Below, 11 point defects in crystals that contain oxygen are listed together with their maximum atomic spin moment and maximum gap near the Fermi level. All values were obtained from calculations with LDA in VASP. The crystal structures had previously been relaxed with r2SCAN.

| crystal | crystal structure | defect | max. spin moment of an atom (μB) | max. gap near the Fermi level (eV) |
|---|---|---|---|---|
| PbTiO3 | P4mm | As-doped, cell of 40 atoms | 0.2 | 0.860 |
| BaO2 | I4/mmm | Si-doped, cell of 24 atoms | 0.4 | 1.281 |
| TaInO4 | P2/c | Ir-doped, cell of 24 atoms | 1.0 | 1.603 |
| YVO4 | I4_1/a | W-doped, cell of 24 atoms | 0.3 | 2.826 |
| InBO3 | R-3c | In vacancy, cell of 39 atoms | 0.2 | 2.893 |
| Ba4Zr3O10 | I4/mmm | Cs-doped, cell of 34 atoms | 0.2 | 3.000 |
| Sc2AlInO6 | R3 | In vacancy, cell of 39 atoms | 0.5 | 3.607 |
| ScAsO4 | I4_1/amd | 16.7% Si | 0.2 | 3.651 |
| YScSiO5 | C2 | Cl-doped, cell of 32 atoms | 0.3 | 4.144 |
| SiO2 | P3_221 | N-doped, cell of 27 atoms | 0.5 | 4.290 |
| YScSi2O7 | C2 | Ga-doped, cell of 33 atoms | 0.4 | 4.537 |

No consistent connection is found here between maximum atomic spin moment and maximum gap near the Fermi level. The mean maximum gap near the Fermi level is 4.324 eV among the 3 crystals that contain silicon and 2.465 eV among the others. The largest maximum gap near the Fermi level in the table is found for Ga-doped YScSi2O7 (4.537 eV), the smallest for As-doped PbTiO3 (0.860 eV).